Below are 14 films with (001) faces with their electron affinity and ionisation energy. All values were calculated in CP2K 2026.2 at the PBE level. These calculations use geometries relaxed earlier with r2SCAN.

```
crystal       crystal structure    film  electron affinity (eV)  ionisation energy (eV)
RbCl(001)             rock salt   6.7 Å                     1.2                     6.0
Ag4WO4(001)              I4/mmm   7.3 Å                     4.9                     5.1
Li2TiF6(001)           P4_2/mnm  13.6 Å                     3.7                     8.3
MgC2(001)                I4/mmm  14.1 Å                     4.7                     6.9
GeO2(001)              P4_12_12  14.4 Å                     5.8                     8.0
RuS2(001)                  Pnnm  19.8 Å                     4.7                     4.8
HfO2(001)                  Pnma   9.8 Å                     3.9                     7.7
YN(001)               rock salt  12.3 Å                     3.0                     3.2
CsI3(001)                  Pnma  10.5 Å                     3.8                     5.7
SnO2(001)                  Pbcn   7.9 Å                     6.5                     7.1
Ag2CO3(001)              P2_1/m   9.8 Å                     5.1                     6.2
NaBF4(001)                 Cmcm   6.9 Å                     1.4                     9.2
Sc2AlN3(001)               C2/m  11.8 Å                     2.7                     3.6
GeSnO4(001)              I4_1/a  10.7 Å                     6.4                     7.7
```

The largest electron affinity in the table is that of SnO2(001) (6.5 eV), the smallest that of RbCl(001) (1.2 eV). Sorting by ionisation energy does not put the electron affinity in any recognisable order. Split by whether they contain oxygen: 6 crystals do, with a mean electron affinity of 5.4 eV, and the rest average 3.1 eV.